Listed below are the calculated volume per atom, Young's modulus and Poisson's ratio of 12 crystals of space group Cmcm. The calculations were done with r2SCAN in the unnamed plane-wave code.

```
crystal   volume per atom (Å³)  Young's modulus (GPa)  Poisson's ratio
ZrSi2                   16.751                    237            0.195
Li2In                   18.589                     52            0.216
Hf3AlN                  16.620                    265            0.229
Zr2HfAlN                17.220                    243            0.230
Si                      21.704                    130            0.243
Zr3Te2Se                22.860                    150            0.253
Al2Ru                   13.749                    255            0.263
ZrTiGe                  18.403                    175            0.274
WO3                     13.970                    181            0.310
MgGe2O5                 10.571                    214            0.310
ZnGe2O5                 10.666                    192            0.339
ThIr                    23.449                     64            0.424
```

The Young's modulus ranges from 52 GPa for Li2In to 265 GPa for Hf3AlN. In most cases, a higher Young's modulus goes together with a smaller volume per atom.

The trend does not hold for Hf3AlN and MgGe2O5. Although Hf3AlN has the higher Young's modulus of the two (265 GPa against 214 GPa), its volume per atom is larger than that of MgGe2O5 (16.620 Å³ against 10.571 Å³). Averaged over the 3 crystals that contain aluminium, the Young's modulus is 254 GPa. For the others, the mean is 155 GPa.